# Longitudinal speed of sound, volume per atom, estimated Vickers hardness and transverse speed of sound for a set of crystals of space group Pm that contain arsenic

We calculated the longitudinal speed of sound, volume per atom, estimated Vickers hardness and transverse speed of sound for 14 crystals of space group Pm that contain arsenic using PET-OMAD-S in UPET, and the results are gathered in the table.

| crystal | longitudinal speed of sound (km/s) | volume per atom (Å³) | estimated Vickers hardness (GPa) | transverse speed of sound (km/s) |
|---|---|---|---|---|
| AlGa3As2P2 | 5.38 | 21.420 | 6 | 3.06 |
| GaAl3As4 | 5.32 | 22.864 | 5 | 2.94 |
| Al3GaSbAs2P | 5.24 | 23.588 | 5 | 2.91 |
| Al3InAs4 | 5.00 | 24.110 | 5 | 2.75 |
| Ga5InAs4P2 | 4.76 | 22.676 | 5 | 2.68 |
| Al3InSb3As | 4.31 | 28.745 | 4 | 2.41 |
| GaIn3As2P2 | 4.41 | 25.338 | 4 | 2.38 |
| AlIn3As3P | 4.41 | 26.050 | 4 | 2.37 |
| In2AsP | 4.30 | 26.787 | 4 | 2.32 |
| In4As2PN | 4.27 | 23.875 | 4 | 2.21 |
| In8As7P | 4.06 | 27.895 | 4 | 2.20 |
| GaIn3SbAs2P | 4.02 | 27.515 | 4 | 2.16 |
| AlIn7Sb3As2P3 | 4.05 | 28.649 | 4 | 2.16 |
| Al2In2Sb3As | 3.95 | 29.990 | 3 | 2.10 |

The volume per atom spans a range from 21.420 Å³ for AlGa3As2P2 up to 29.990 Å³ for Al2In2Sb3As, which mark the smallest and largest values in the set. There is a general tendency for a higher estimated Vickers hardness to go with a smaller volume per atom. Do not expect it to hold for every pair. Compare Al3InAs4 with In4As2PN. The estimated Vickers hardness is 5 GPa for Al3InAs4 and 4 GPa for In4As2PN, so Al3InAs4 has the higher estimated Vickers hardness. Even so, its volume per atom is larger: 24.110 Å³ against 23.875 Å³. Averaged over the 11 crystals that contain indium, the volume per atom is 26.512 Å³, compared with 22.624 Å³ for the rest.